Calculated densities of states near the Fermi level of crystals that contain arsenic

For 13 crystals that contain arsenic, the densities of states near the Fermi level were calculated with PBEsol using GPAW 26.7.0, and the results are collected below. Lattice parameters and atomic positions were fixed at the values from a PBE relaxation. The mean atomic mass is taken from the formulas. It is not an output of the calculations.

| crystal | structure | mean atomic mass (u) | DOS within 0.2 eV of the Fermi level (states/eV per atom) |
|---|---|---|---|
| TaAs | WC type | 127.94 | 0.15 |
| Ta2AsP | Imm2 | 116.95 | 0.14 |
| BaPd2As2 | I4/mmm | 100.00 | 0.45 |
| LaRu2As2 | I4/mmm | 98.18 | 0.54 |
| Co2CuAuAs2 | P-4m2 | 88.04 | 0.84 |
| Zn2HgAsP | P4mm | 87.45 | 0.42 |
| Mn2CuAuAs2 | P-4m2 | 86.71 | 0.48 |
| In2AsN | R3m | 79.64 | 0.20 |
| Fe2Cu2SbAs | P4mm | 72.58 | 0.48 |
| Ga3InAs2N2 | Pm | 62.73 | 0.13 |
| KFeNiAs2 | I-4m2 | 60.70 | 0.51 |
| AlGa2As2N | P3m1 | 55.05 | 0.11 |
| CoNiSi2As2 | R3m | 53.94 | 0.46 |

Compared across the table, mean atomic mass and density of states near the Fermi level follow no evident pattern. The mean atomic mass of Co2CuAuAs2 (88.04 u) is close to that of Zn2HgAsP (87.45 u), yet their density of states near the Fermi level values differ clearly (0.84 states/eV per atom and 0.42 states/eV per atom).